Lattice parameter a, density and bulk modulus in crystals of space group Fm-3m that contain oxygen from calculations

The table below gives the lattice parameter a, density and bulk modulus for 11 crystals of space group Fm-3m that contain oxygen. All numbers come from SevenNet-l3i5 calculations run in SevenNet.

```
crystal    a (Å)  density (g/cm³)  bulk modulus (GPa)
LaYAl2O6   7.536            5.863              199.48
Ca2MgTeO6  7.886            4.442              128.47
Ca2TiMoO6  7.921            4.276              173.65
La2ScGaO6  7.974            6.399              164.26
BaLaRu2O6  8.060            7.287              170.71
BaSrTa2O6  8.200            8.226              183.06
Sr2TiPbO6  8.231            6.269              142.81
Ba2HfTiO6  8.234            7.104              159.59
Ba2VInO6   8.236            6.378              137.11
K2NbBiO6   8.293            5.544              125.82
Y6Al2O     9.565            4.581               56.70
```

The table spans values of the bulk modulus from 56.70 GPa to 199.48 GPa. The top value is found for LaYAl2O6. The bottom value is found for Y6Al2O. In most cases, a higher bulk modulus goes with a smaller lattice parameter a.

Comparing BaSrTa2O6 and Ca2MgTeO6 shows an exception. The bulk modulus is higher for BaSrTa2O6 (183.06 GPa) than for Ca2MgTeO6 (128.47 GPa). The lattice parameter a, however, is larger for BaSrTa2O6 (8.200 Å) than for Ca2MgTeO6 (7.886 Å). Of the crystals in the table, 3 contain lanthanum. Their mean bulk modulus is 178.15 GPa. The mean bulk modulus of all others is 138.40 GPa. Some of these crystals exist only on paper. Calculations like ours cannot show whether all of them can be made.